**Crystals of space group R-3m that contain oxygen: band gap and volume per atom**

In this exercise we examine 6 crystals of space group R-3m that contain oxygen. The table reports their band gap and volume per atom, each calculated with PBEsol+U as implemented in SIESTA.

| crystal | band gap (eV) | volume per atom (Å³) |
|---|---|---|
| LaCuO2 | 3.003 | 17.85 |
| NaInO2 | 1.940 | 12.61 |
| NaCoO2 | 2.275 | 9.36 |
| MnO | 1.704 | 11.00 |
| YCuO2 | 2.851 | 15.15 |
| NiO | 3.092 | 9.08 |

No clear tendency links the volume per atom with the band gap in this set of crystals. The band gap is largest for NiO, which reaches 3.092 eV, and smallest for MnO, which has 1.704 eV.